# Crystals that contain lanthanum and their densities of states near the Fermi level

Calculations with LDA in FLEUR MaX-R8.1 gave the densities of states near the Fermi level of 6 crystals that contain lanthanum. The table shows the results. A separate relaxation with r2SCAN gave the crystal structures used here. The mean atomic mass is not a calculated result. It follows from the formula.

| crystal | DOS within 0.2 eV of the Fermi level (states/eV per atom) | mean atomic mass (u) |
|---|---|---|
| LaCo2B2 (I4/mmm) | 0.451 | 55.7 |
| Sr4La (R-3m) | 1.621 | 97.9 |
| LaInN2 (P4/mmm) | 0.360 | 70.4 |
| LaAl2FeO6 (P4/mmm) | 0.129 | 34.5 |
| La2AlRuO6 (R-3) | 0.504 | 50.2 |
| LaCu5 (P6/mmm) | 0.692 | 76.1 |

In this table, the density of states near the Fermi level of Sr4La is the highest, at 1.621 states/eV per atom. That of LaAl2FeO6 is the lowest, at 0.129 states/eV per atom. The mean atomic mass tends to follow the density of states near the Fermi level. When the density of states near the Fermi level is higher, the mean atomic mass is mostly higher. La2AlRuO6 and LaInN2 go against this trend. La2AlRuO6 has the higher density of states near the Fermi level of the two, 0.504 states/eV per atom against 0.360 states/eV per atom. Yet its mean atomic mass is lower: 50.2 u against 70.4 u.